On the volume per atom, Young's modulus and Poisson's ratio of crystals that contain arsenic

Set out below are the volume per atom, Young's modulus and Poisson's ratio of 12 crystals that contain arsenic. Every value was calculated with MACE, using MACE-MPA-0+D3(BJ).

| crystal | structure | volume per atom (Å³) | Young's modulus (GPa) | Poisson's ratio |
|---|---|---|---|---|
| CsRbAs2O4 | Pmc2_1 | 21.2 | 21.5 | 0.316 |
| AlGa3In2Sb5As | Cm | 29.6 | 61.7 | 0.305 |
| GaIn3As2P2 | Amm2 | 25.8 | 68.4 | 0.328 |
| In4As2PN | I-4 | 23.8 | 70.4 | 0.343 |
| Al4Sb3As | P-43m | 27.2 | 71.6 | 0.314 |
| GaIn3AsP3 | Pm | 25.1 | 75.1 | 0.321 |
| Al3SbAs2 | Pm | 24.5 | 80.7 | 0.325 |
| Ga4SbAs2P | P3m1 | 23.7 | 85.9 | 0.294 |
| Ga6AsP5 | Cm | 20.6 | 106.4 | 0.289 |
| Ga5AsP4 | Cm | 20.7 | 107.0 | 0.288 |
| BaSrAs4O12 | P2/m | 13.3 | 141.3 | 0.289 |
| Y2AsPO8 | I-4m2 | 12.8 | 151.3 | 0.318 |

Of the crystals in the table, Y2AsPO8 has the highest Young's modulus, at 151.3 GPa, and CsRbAs2O4 the lowest, at 21.5 GPa. Taken as a whole, the table shows the volume per atom decreasing as the Young's modulus increases, albeit not in every case. Compare Al4Sb3As with CsRbAs2O4. With 71.6 GPa against 21.5 GPa, Al4Sb3As has a higher Young's modulus, yet its volume per atom of 27.2 Å³ is larger than the 21.2 Å³ of CsRbAs2O4.